## Table of density, mean nearest-neighbour distance and elastic constant C11 for crystals that contain zinc

The table below gives the density, mean nearest-neighbour distance and elastic constant C11 for 9 crystals that contain zinc, all of them calculated with r2SCAN in GPAW.

| crystal | structure | density (g/cm³) | mean nearest-neighbour distance (Å) | C11 (GPa) |
|---|---|---|---|---|
| LiZn2Rh | Heusler | 7.487 | 2.588 | 129.92 |
| ZrZn | CsCl type | 7.092 | 2.877 | 154.04 |
| ZnIn | CsCl type | 7.270 | 2.990 | 44.69 |
| ZnCd2Se3 | I-4m2 | 5.481 | 2.560 | 86.52 |
| ZnCdSe2 | R3m | 5.450 | 2.499 | 87.25 |
| ZnCd3S4 | P-43m | 4.649 | 2.420 | 81.09 |
| ZnCd2Te2Se | P3m1 | 5.644 | 2.654 | 74.21 |
| Li2ZnGe | F-43m | 4.410 | 2.648 | 91.83 |
| ZnHgSeS | P3m1 | 6.435 | 2.458 | 86.60 |

Of the crystals in the table, ZrZn has the highest elastic constant C11, 154.04 GPa, and ZnIn has the lowest, 44.69 GPa. The densities and elastic constants C11 in the table do not vary together in any evident manner.